Results for crystals that contain silicon: effective hole masses

The effective hole masses reported here for 11 crystals that contain silicon are calculated values. They were obtained with Quantum ESPRESSO, using r2SCAN. The geometries were not relaxed in these calculations but had been optimized earlier with PBEsol. The column for the mean atomic mass contains no calculated results, since this quantity is determined by the formula.

```
crystal   structure  hole mass (mₑ)  mean atomic mass (u)
Si3C5         P-43m            0.45                 18.04
CdSiCS         P3m1            0.48                 46.14
SiC            P3m1            0.53                 20.05
ZnSiCS         P3m1            0.56                 34.38
SiC          P6_3mc            0.58                 20.05
ZrSiC2         P3m1            0.81                 35.83
HfSiC2         P3m1            0.86                 57.65
SiO2         rutile            1.24                 20.03
ZnSiO3         Pnma            2.06                 28.29
YScSi2O7         C2            2.42                 27.46
Si2N2O       Cmc2_1            2.43                 20.04
```

For the crystals in the table, the effective hole mass gives no clear indication of the mean atomic mass.